## Mean nearest-neighbour distance, formation energy and density of crystals that contain hafnium

The table lists the mean nearest-neighbour distance, formation energy and density of 16 crystals that contain hafnium, calculated with MACE-MPA-0 in MACE. The mean atomic mass requires no calculation, since it is fixed by the chemical formula.

```
crystal,mean nearest-neighbour distance (Å),formation energy (eV/atom),density (g/cm³),mean atomic mass (u)
HfSi2GeO8 (P3m1),1.6670,-2.7464,2.84,36.27
CaMg4Hf (P-6m2),3.0053,0.1049,3.51,52.63
HfSiSn2O8 (C2),1.8186,-2.3206,3.60,47.67
HfSi2PbO8 (P3),1.6964,-2.4723,3.72,47.49
BaHfS3 (P3m1),2.6854,-1.5132,5.34,82.40
Ca2HfSnO6 (P4mm),2.1125,-2.8599,5.65,47.34
Sr2ZrHfO6 (C2/m),2.1828,-3.4772,6.34,54.09
BaCaZrHfO6 (I-4),2.2069,-3.4248,6.34,54.31
ZrHfV2Si4 (Pmm2),2.5441,-0.4334,6.42,60.49
ZrHfNb2O8 (I-42m),2.0600,-3.0046,7.22,48.63
Ba2SrHf4SnO12 (I4/mmm),2.2508,-3.2893,7.92,69.35
HfNb2MnP2 (Pmn2_1),2.5112,-0.7569,8.80,80.20
Zr4Hf3Si (Pmm2),2.9323,-0.1049,8.97,116.06
HfGe2 (Cmcm),2.6873,-0.4986,10.04,107.92
Hf2NbN3 (Immm),2.2322,-1.5477,11.84,81.98
Hf8C5 (R-3m),2.2719,-0.8146,12.50,114.46
```

The formation energy of CaMg4Hf, 0.1049 eV/atom, is the highest formation energy in the set. At the other end lies Sr2ZrHfO6, with -3.4772 eV/atom. The data show a tendency for the mean nearest-neighbour distance to be larger in crystals whose formation energy is higher. The tendency does not hold for HfSi2GeO8 relative to Sr2ZrHfO6: with -2.7464 eV/atom against -3.4772 eV/atom, HfSi2GeO8 has the higher formation energy, but its mean nearest-neighbour distance of 1.6670 Å is smaller than that of Sr2ZrHfO6, 2.1828 Å. For the 8 crystals that contain oxygen, the formation energy averages -2.9494 eV/atom. The other crystals average -0.6956 eV/atom.